Calculations with PBE, performed in VASP, provide the net spin moment per atom, formation energy and volume per atom of 7 crystals of space group I4/mmm, which are shown in the table. Unlike the other columns, the mean atomic mass is not calculated but is fixed by the chemical formula.

| crystal | net moment per atom (μB) | formation energy (eV/atom) | volume per atom (Å³) | mean atomic mass (u) |
|---|---|---|---|---|
| VCo4Si10 | 0.0 | -0.383 | 13.4 | 37.83 |
| Zr2VN3 | 0.3 | -1.443 | 11.3 | 45.90 |
| HfAl8Fe4 | 0.4 | -0.407 | 14.0 | 47.52 |
| YMn4Cr4Fe4 | 0.3 | 0.079 | 12.4 | 56.92 |
| Ti2V2Ni4Ge7 | 0.1 | -0.374 | 14.0 | 62.72 |
| Sr2Co6As5 | 0.0 | -0.494 | 17.1 | 69.50 |
| Ca3Cd8Co4 | 0.0 | 0.060 | 20.2 | 83.68 |

A higher mean atomic mass usually goes together with a larger volume per atom in this table. The comparison of Zr2VN3 with VCo4Si10 runs against this pattern. Although Zr2VN3 has a higher mean atomic mass (45.90 u versus 37.83 u), its volume per atom of 11.3 Å³ is smaller than that of VCo4Si10 (13.4 Å³). Grouping the table shows a difference in volume per atom: a mean of 16.9 Å³ for the 3 crystals that contain cobalt, and 12.9 Å³ for the rest.